# Crystals of space group P3m1 that contain sulfur, calculated band gaps

The band gaps given here for 14 crystals of space group P3m1 that contain sulfur come from LDA calculations in FLEUR. Geometries come from a prior relaxation with PBEsol. The formula, not the calculation, gives the mean atomic mass.

```
crystal,band gap (eV),mean atomic mass (u)
MgZnS2,2.3,38.5
LiInS2,0.5,46.5
BeHgS2,0.7,68.4
MgZn2CdSe2S2,1.2,61.2
InAgS2,0.0,71.7
HgPb2TeS2,0.0,134.5
Zn2BeSeS2,1.8,47.1
Cd2HgTeS2,0.0,102.9
MgCd2SeS2,1.3,65.4
BeCdSeS,1.7,58.1
MgHgS2,0.6,72.3
BeCd3Se2S2,0.7,71.0
CuSbS2,0.0,62.4
ZnHgTeS,0.0,106.4
```

Mean band gap: 0.0 eV for the 3 crystals that contain tellurium, 1.0 eV for the rest. Crystals with a larger band gap mostly have a lower mean atomic mass. MgCd2SeS2 is an exception: its band gap is larger than that of LiInS2 (1.3 eV against 0.5 eV), yet its mean atomic mass is higher (65.4 u against 46.5 u). Calculations with LDA usually give smaller band gaps than measurements do.